Crystals of space group Fd-3m: band gaps

Below are band gaps of 8 crystals of space group Fd-3m. None of the values is measured. They were computed in FLEUR with PBE. These calculations start from structures relaxed with r2SCAN. Unlike the other columns, the mean atomic mass is taken from the formula.

\begin{tabular}{lrr}
\hline
crystal & band gap (eV) & mean atomic mass (u) \\
\hline
LiAl & 0.0 & 16.96 \\
ZrNbN2 & 0.0 & 53.04 \\
NbVC2 & 0.0 & 41.97 \\
AuPd & 0.0 & 151.69 \\
Ge3N4 & 2.3 & 39.13 \\
La2Ti2O7 & 2.9 & 44.14 \\
La2Zr2O7 & 4.0 & 52.02 \\
La2Hf2O7 & 4.2 & 67.89 \\
\hline
\end{tabular}

Along La2Ti2O7 2.9 eV, La2Zr2O7 4.0 eV, La2Hf2O7 4.2 eV, one element moves down a group. The band gap goes up without a break. In this set, the band gap does not follow the mean atomic mass in any clear way. By mean atomic mass, ZrNbN2 and La2Zr2O7 are almost equal, at 53.04 u and 52.02 u. By band gap, they are not, at 0.0 eV and 4.0 eV. The 3 crystals that contain lanthanum have a mean band gap of 3.7 eV. The others average 0.5 eV.